# Density and mean nearest-neighbour distance of crystals that contain tin

Calculations with WC, performed in Quantum ESPRESSO 7.5, provide the density and mean nearest-neighbour distance of the 14 crystals that contain tin gathered in the following table. The mean atomic mass listed in the table follows from the formula alone and was not computed.

```
crystal            density (g/cm³)  mean atomic mass (u)  mean nearest-neighbour distance (Å)
Si5Sn (P3m1)                  3.21                    43                                 2.39
GeSnS4 (I-4)                  3.47                    53                                 2.26
CsTlSnCl6 (F-43m)             4.31                    74                                 2.70
Mg2SnO4 (spinel)              4.83                    33                                 2.01
Tl2SnCl6 (Fm-3m)              5.13                    82                                 2.67
SnSO (P2_13)                  5.88                    56                                 2.30
SnP (rock salt)               5.89                    75                                 2.76
ScSn3As4 (Pm-3m)              6.39                    88                                 2.83
SnC (zinc blende)             6.78                    65                                 2.18
SnAs (rock salt)              6.91                    97                                 2.85
SnSb (rock salt)              7.07                   120                                 3.04
LiMgPtSn (F-43m)              8.57                    86                                 2.79
SnPb (CsCl type)              9.65                   163                                 3.32
PtSn2 (fluorite)             10.56                   144                                 2.81
```

Of all entries, PtSn2 shows the highest density and Si5Sn the lowest. A higher density generally goes along with a higher mean atomic mass in this set. Not every pair follows this pattern. Although SnC has a higher density than Tl2SnCl6, 6.78 g/cm³ versus 5.13 g/cm³, its mean atomic mass of 65 u is lower than that of Tl2SnCl6, which is 82 u. It may seem surprising that Tl2SnCl6 is less dense than SnC while having heavier atoms. The explanation is the volume per atom: 26.611 Å³ for Tl2SnCl6 against 16.007 Å³ for SnC. As density equals mean atomic mass divided by volume per atom, the extra room settles the comparison. In the sequence SnP 5.89 g/cm³, SnAs 6.91 g/cm³, SnSb 7.07 g/cm³, where only one element changes down a group, each step brings an increase in density.